All values below are calculated results, not measurements: band gap and electron affinity of 9 single layers, obtained with PBE+SOC using GPAW 26.7.0. Geometries come from an earlier relaxation with PBE.

```
crystal	band gap (eV)	electron affinity (eV)
VReMo2S8	1.3	4.458
Sb2Te3	0.3	4.609
Sb2Se3	0.4	5.053
WMoSe2S2	1.4	3.925
WMoS4	1.5	4.167
GeSnSe4	0.3	5.538
V3ReS8	0.2	5.798
TiSnS4	0.3	6.334
WMoSe4	1.3	3.779
```

The largest electron affinity in the table belongs to TiSnS4 (6.334 eV), the smallest to WMoSe4 (3.779 eV). There is an inverse tendency between electron affinity and band gap. Where the electron affinity is larger, the band gap is mostly smaller. WMoS4 and WMoSe4 do not fit the tendency. The electron affinity of WMoS4 is larger (4.167 eV against 3.779 eV), while its band gap is larger (1.5 eV against 1.3 eV).